## Density and mean nearest-neighbour distance in crystals of space group R-3

I calculated the density and mean nearest-neighbour distance of 7 crystals of space group R-3 with MACE-MPA-0+D3(BJ), using MACE, and the table lists the results. I did not calculate the mean atomic mass: it follows from the formula alone.

```
crystal    density (g/cm³)  mean atomic mass (u)  mean nearest-neighbour distance (Å)
Sc2AlGaO6              4.6                 28.26                                1.939
Y2AlGaO6               5.8                 37.05                                1.972
VOF                    4.4                 28.65                                1.989
La2AlGaO6              6.8                 47.05                                2.023
CaLa2MnO6              5.9                 46.88                                2.050
LaMg2TaO6              6.0                 46.45                                2.051
CrGeTe3                6.3                101.49                                2.593
```

Of the crystals listed, CrGeTe3 has the largest mean nearest-neighbour distance, 2.593 Å, and Sc2AlGaO6 the smallest, 1.939 Å. A larger mean nearest-neighbour distance mostly goes with a higher mean atomic mass in this table. Compare LaMg2TaO6 and La2AlGaO6. Although the mean nearest-neighbour distance of LaMg2TaO6 (2.051 Å) is larger than that of La2AlGaO6 (2.023 Å), the mean atomic mass of LaMg2TaO6 (46.45 u) is lower than that of La2AlGaO6 (47.05 u). In the series Sc2AlGaO6 1.939 Å, Y2AlGaO6 1.972 Å, La2AlGaO6 2.023 Å a single element is replaced by the next one down its group each time, and each replacement raises the mean nearest-neighbour distance.